Crystals of four elements: band gap and volume per atom

For 16 crystals of four elements, the table gives the band gap and volume per atom that r2SCAN calculations in VASP yield. Unlike the other columns, the mean atomic mass comes from the formula alone, not from the calculations.

| crystal | structure | mean atomic mass (u) | band gap (eV) | volume per atom (Å³) |
|---|---|---|---|---|
| LaFe3B4O12 | R32 | 27.1 | 1.5 | 10.26 |
| HfTi4NbN6 | P3m1 | 45.6 | 0.0 | 10.08 |
| Ba3HfTi2O9 | P-3m1 | 55.3 | 2.6 | 13.30 |
| Hf2TiMoSi4 | Pmmm | 76.6 | 0.0 | 15.82 |
| Sc3InB2N6 | C2 | 29.6 | 0.9 | 12.61 |
| Sr2CaAsBr3 | P4/mmm | 75.7 | 1.8 | 33.39 |
| Sr2AlBiO6 | P4/mmm | 50.7 | 0.0 | 12.93 |
| Ga4Sb2AsP | Cm | 78.5 | 0.0 | 25.10 |
| Sr2MgWO6 | P4/mbm | 47.9 | 0.0 | 12.68 |
| ZrHfAlN3 | P3m1 | 56.5 | 0.0 | 10.75 |
| BaAlSiH | P3m1 | 48.4 | 1.0 | 21.17 |
| Zn2Hg2PbS5 | Imm2 | 89.9 | 1.3 | 24.39 |
| Ba3HfTiO7 | I4mm | 62.5 | 2.3 | 15.03 |
| KZr2BiO6 | I-42m | 52.7 | 2.8 | 13.78 |
| ZrTiMo2Si8 | Pm | 46.3 | 0.0 | 14.85 |
| Ga2InSbP2 | I-4m2 | 73.0 | 0.4 | 24.77 |

In this table, the volume per atom and the band gap show no clear relation.